For this exercise, 10 crystals of space group P-6m2 were calculated with HSE06 in VASP 6.6.1, and the table gives their band gaps. A relaxation with rev-vdW-DF2 preceded these calculations and provided the crystal structures. Keep in mind that the mean atomic mass needs no calculation of this kind, since the formula alone fixes it.

```
crystal,band gap (eV),mean atomic mass (u)
WMoS4,1.48,68.0
GaBSb2,0.00,81.0
Al2PN,1.28,24.7
WMoTe4,1.16,131.7
B2AsN,0.00,27.6
WMoSe4,1.40,99.3
HgPbS2,0.00,118.0
GaInSe2,1.25,85.6
WMo3Se8,1.37,92.0
Ga3B3Sb2N4,0.00,45.1
```

For this set, the mean atomic mass and the band gap appear to be unrelated. Splitting the table helps: the 3 crystals that contain boron average 0.00 eV in band gap, while the others average 1.13 eV.